### Table of bulk modulus, Young's modulus and transverse speed of sound for crystals of two elements

Calculations with EAM, carried out in LAMMPS 22 Jul 2025, gave the bulk modulus, Young's modulus and transverse speed of sound of 14 crystals of two elements shown in the table.

```
crystal,structure,bulk modulus (GPa),Young's modulus (GPa),transverse speed of sound (km/s)
TiAg3,Imm2,110,90,1.93
TaCu5,P6_322,132,129,2.08
Ni3Pd,Pmmm,151,152,2.42
NiPd,P3m1,156,138,2.21
Pd5Mo,P-62m,164,105,1.83
NiAu3,Cu3Au type,164,108,1.50
FeAu7,Fm-3m,178,109,1.45
Ta2Pt,I4/mcm,195,163,1.86
FeMo3,Fm-3m,206,269,3.28
TiMo3,P4/mmm,218,269,3.45
TaMo,Cmmm,232,245,2.59
TiMo7,Cmmm,234,279,3.37
AgW4,I4/m,254,312,2.67
AgW4,I4/mmm,258,296,2.57
```

Crystals with a higher Young's modulus generally had a higher transverse speed of sound, although the trend was not strict. Compared with TiAg3, FeAu7 had a higher Young's modulus (109 GPa against 90 GPa) but a lower transverse speed of sound (1.45 km/s against 1.93 km/s), contrary to the trend. A further exception was found for AgW4 (I4/m) and TiMo3. Although the Young's modulus of AgW4 (I4/m) was higher (312 GPa vs. 269 GPa), its transverse speed of sound of 2.67 km/s was lower than the 3.45 km/s of TiMo3. The mean transverse speed of sound was 2.90 km/s among the 5 crystals that contain molybdenum and 2.08 km/s among those that did not. The transverse speed of sound ranged from 1.45 km/s for FeAu7 to 3.45 km/s for TiMo3.